# Density, volume per atom and density of states near the Fermi level for a set of crystals of space group R3m

For 10 crystals of space group R3m, we calculated the density, volume per atom and density of states near the Fermi level with PBEsol as implemented in Quantum ESPRESSO 7.5.

```
crystal      density (g/cm³)  volume per atom (Å³)  DOS within 0.2 eV of the Fermi level (states/eV per atom)
Ga2In3Sb4As            5.640                  30.8                                                       0.04
ZnSiAs2                4.673                  21.6                                                       0.16
Zr3HfC3N               8.403                  12.4                                                       0.16
Hg2PF                  8.105                  23.1                                                       0.21
Hf3GeSnC3              8.979                  17.6                                                       0.25
ZrHf2TiN4             10.435                  11.0                                                       0.31
Hf3VWC5               12.472                  11.1                                                       0.33
Zr2HfNb2N5             9.181                  11.2                                                       0.36
VInGe2                 6.962                  18.5                                                       0.50
TaNb3VN5               9.549                  10.1                                                       0.53
```

In most cases, the crystals with the higher density have the smaller volume per atom. The tendency does not hold for Hf3VWC5 and TaNb3VN5. Although Hf3VWC5 has a higher density, 12.472 g/cm³ compared with 9.549 g/cm³, its volume per atom of 11.1 Å³ is larger than the 10.1 Å³ of TaNb3VN5. Although the atoms of Hf3VWC5 occupy more volume than those of TaNb3VN5, Hf3VWC5 is denser. The reason is the mean atomic mass, which is 83.0 u for Hf3VWC5 and 58.1 u for TaNb3VN5. Density is this mass divided by the volume per atom, so the heavier atoms outweigh the larger volume. Across the table, the density spans from 4.673 g/cm³ for ZnSiAs2 up to 12.472 g/cm³ for Hf3VWC5. The 5 crystals that contain hafnium have a mean density of 9.894 g/cm³, compared with 6.986 g/cm³ for the others.